This page collects maximum shift of a host atom and density of states near the Fermi level for 9 point defects in crystals that contain niobium. All values come from PBEsol calculations in GPAW 26.7.0.

| crystal | crystal structure | defect | max. shift of a host atom (Å) | DOS within 0.4 eV of the Fermi level (states/eV per atom) |
|---|---|---|---|---|
| TaNbAsP | Cm | P vacancy (site 1 of 2), cell of 23 atoms | 0.05 | 0.399 |
| NbAl3 | I4/mmm | Nb-on-Al antisite (site 2 of 2), cell of 36 atoms | 0.04 | 0.300 |
| NbAl6W | C2/m | C interstitial, cell of 25 atoms | 0.16 | 0.379 |
| Nb2SnC | P6_3/mmc | C interstitial, cell of 33 atoms | 0.21 | 0.504 |
| Ti3NbSi4 | Pmmm | Si-on-Ti antisite (site 1 of 3), cell of 32 atoms | 0.24 | 0.572 |
| NbCu2 | cubic Laves | Nb-on-Cu antisite, cell of 24 atoms | 0.07 | 1.073 |
| NbC | rock salt | Nb vacancy, cell of 31 atoms | 0.06 | 0.346 |
| Ta3NbSi4C8 | I-4m2 | Si-on-Ta antisite (site 2 of 2), cell of 32 atoms | 0.14 | 0.475 |
| Nb4BP2C | P-3m1 | C vacancy, cell of 31 atoms | 0.05 | 0.340 |

At the top of the range for density of states near the Fermi level stands the Nb-on-Cu antisite in NbCu2 with 1.073 states/eV per atom. At the bottom stands the Nb-on-Al antisite in NbAl3 with 0.300 states/eV per atom. In most cases, a larger maximum shift of a host atom goes together with a higher density of states near the Fermi level. Compare the C interstitial in NbAl6W with the Nb-on-Cu antisite in NbCu2: the C interstitial in NbAl6W has the larger maximum shift of a host atom, 0.16 Å against 0.07 Å, while its density of states near the Fermi level of 0.379 states/eV per atom is lower than the 1.073 states/eV per atom of the Nb-on-Cu antisite in NbCu2.